## Crystals that contain sodium: minimum direct gap and effective electron mass

Below are 6 crystals that contain sodium. The minimum direct gap and effective electron mass in the table come from AM05 calculations run in Quantum ESPRESSO. The crystal structures were relaxed with r2SCAN beforehand, and these calculations use those geometries. The mean atomic mass is given by the composition, so it does not come out of the calculations.

```
crystal,minimum direct gap (eV),electron mass (mₑ),mean atomic mass (u)
Na3ScF6 (Fm-3m),5.87,0.60,22.8
Na3GaF6 (Fm-3m),5.67,0.55,25.3
Na3YF6 (Fm-3m),5.44,0.60,27.2
Na3InF6 (Fm-3m),4.97,0.57,29.8
Na3TlF6 (Fm-3m),3.53,0.64,38.7
Na3BN2 (P2_1/c),1.97,0.46,18.0
```

- There is a tendency for the mean atomic mass to be higher where the effective electron mass is larger.
- Na3ScF6 and Na3InF6 go against this: the effective electron mass of Na3ScF6 is larger (0.60 mₑ against 0.57 mₑ), yet its mean atomic mass is lower (22.8 u against 29.8 u).
- The effective electron mass rises steadily down the group in Na3GaF6 0.55 mₑ, Na3InF6 0.57 mₑ, Na3TlF6 0.64 mₑ.
- Na3TlF6 has the largest effective electron mass in the table at 0.64 mₑ, and Na3BN2 the smallest effective electron mass at 0.46 mₑ.